### Maximum shift of a host atom and defect formation energy in a set of hydrogen interstitials

The table below lists the maximum shift of a host atom and defect formation energy of 6 hydrogen interstitials, as calculated with r2SCAN in VASP 6.6.1.

```json
[
  {"crystal": "CaH2", "crystal structure": "Pnma", "defect": "H interstitial, cell of 25 atoms", "max. shift of a host atom (Å)": 0.125, "defect formation energy (eV)": 2.850},
  {"crystal": "ZrMnF6", "crystal structure": "Fm-3m", "defect": "H interstitial, cell of 33 atoms", "max. shift of a host atom (Å)": 0.008, "defect formation energy (eV)": 2.246},
  {"crystal": "SiGe3", "crystal structure": "P-6m2", "defect": "H interstitial, cell of 33 atoms", "max. shift of a host atom (Å)": 0.502, "defect formation energy (eV)": 1.673},
  {"crystal": "TiCoSb", "crystal structure": "half-Heusler", "defect": "H interstitial, cell of 25 atoms", "max. shift of a host atom (Å)": 0.113, "defect formation energy (eV)": 1.306},
  {"crystal": "KHgAs", "crystal structure": "P6_3/mmc", "defect": "H interstitial, cell of 25 atoms", "max. shift of a host atom (Å)": 0.119, "defect formation energy (eV)": 0.777},
  {"crystal": "CaCuSb", "crystal structure": "P6_3/mmc", "defect": "H interstitial, cell of 25 atoms", "max. shift of a host atom (Å)": 0.266, "defect formation energy (eV)": 0.442}
]
```

No clear relation between the defect formation energy and the maximum shift of a host atom appears in this table. Among the crystals in the table, the H interstitial in CaH2 has the highest defect formation energy, at 2.850 eV, while the H interstitial in CaCuSb has the lowest, at 0.442 eV. The energies listed refer to neutral defects and to exchange of atoms with the pure elements.